Table of maximum atomic spin moment and gap between filled and empty levels: point defects in crystals that contain chromium

We calculated the maximum atomic spin moment and gap between filled and empty levels of 9 point defects in crystals that contain chromium with mBJ in VASP and give the results in the table. Structural relaxation was done first, with r2SCAN, and the calculations here were run on the resulting structures.

```
crystal     crystal structure                            defect  max. spin moment of an atom (μB)  gap between filled and empty levels (eV)
MgCr2O4                spinel                          12.5% Mn                             3.590                                     1.880
NaCrSe2                  R-3m        Cd-doped, cell of 28 atoms                             3.002                                     0.213
Cr2CdSe4               spinel        Pb-doped, cell of 28 atoms                             2.880                                     0.027
Cr4AlCuSe8              F-43m                           12.5% I                             2.860                                     0.000
NaCrS2                   R-3m       S vacancy, cell of 27 atoms                             2.846                                     0.718
ZnCr2O4              I4_1/amd  O interstitial, cell of 29 atoms                             2.735                                     3.341
KCrO2                    C2/m  H interstitial, cell of 33 atoms                             2.730                                     1.587
LiCrO2                   R-3m         N-doped, cell of 28 atoms                             2.723                                     2.070
CrSi2                  P6_222        Re-doped, cell of 27 atoms                             0.344                                     0.000
```

The 4 crystals that contain oxygen have a mean gap between filled and empty levels of 2.220 eV, the others one of 0.192 eV. The maximum atomic spin moments do not follow the gaps between filled and empty levels in any clear way in these data.